Calculated Young's modulus, mean nearest-neighbour distance and bulk modulus of crystals of space group Fmm2

In the following table, 11 crystals of space group Fmm2 are compared by their Young's modulus, mean nearest-neighbour distance and bulk modulus, each value calculated with EAM in LAMMPS 22 Jul 2025.

```
crystal      Young's modulus (GPa)  mean nearest-neighbour distance (Å)  bulk modulus (GPa)
W4Mo3                          369                                2.736              293.43
TaW3Mo                         331                                2.741              275.70
TaW2Mo2                        317                                2.737              267.40
Ta2W2Mo                        278                                2.750              249.86
NiAu2Pd2Pt3                    139                                2.720              216.48
Fe2CoNi2Pt3                    135                                2.522              213.94
Fe2Co3Ni2Pt                    144                                2.486              187.53
CoNi12PdPt2                    176                                2.487              184.98
Fe4Co6NiPt                     118                                2.489              166.47
Ni3Au2Pd2Pt                    120                                2.669              165.90
Al3Cu2Pt                        51                                2.533               84.20
```

In most cases, a crystal with a higher bulk modulus also has a higher Young's modulus. Against this trend, NiAu2Pd2Pt3 has a higher bulk modulus than CoNi12PdPt2 (216.48 GPa and 184.98 GPa), but a Young's modulus that is lower, 139 GPa as opposed to 176 GPa.